Lattice parameter a, shear modulus, Debye temperature and density of crystals with the zinc-blende structure from calculation

For 8 crystals with the zinc-blende structure, the following table gives the lattice parameter a, shear modulus, Debye temperature and density. These values come from calculations with optB88-vdW, carried out in SIESTA 5.4.2.

| crystal | a (Å) | shear modulus (GPa) | elastic Debye temperature (K) | density (g/cm³) |
|---|---|---|---|---|
| SrO | 5.5965 | 11.98 | 210.8 | 3.926 |
| CdTe | 6.6116 | 12.70 | 153.9 | 5.516 |
| CdSe | 6.1886 | 13.95 | 175.0 | 5.363 |
| CdS | 5.9297 | 15.99 | 211.1 | 4.603 |
| InAs | 6.2009 | 23.72 | 226.9 | 5.257 |
| AlSb | 6.2589 | 28.78 | 282.4 | 4.029 |
| InP | 5.9897 | 30.17 | 286.8 | 4.506 |
| GaN | 4.5627 | 94.56 | 582.6 | 5.855 |

- A general trend links the two properties, in that a higher Debye temperature usually comes with a higher shear modulus.
- A counterexample is provided by SrO, whose Debye temperature of 210.8 K is higher than the 153.9 K of CdTe, while its shear modulus (11.98 GPa) is nevertheless lower than the 12.70 GPa of CdTe.
- Of all the crystals in the table, GaN has the highest Debye temperature, at 582.6 K, whereas CdTe has the lowest Debye temperature, at 153.9 K.
- Among the crystals in the table, 3 contain cadmium. Their mean Debye temperature is 180.0 K, whereas the mean for the others is 317.9 K.
- Going down a group for one element while keeping the rest fixed, as in CdS 211.1 K, CdSe 175.0 K, CdTe 153.9 K, the Debye temperature decreases steadily.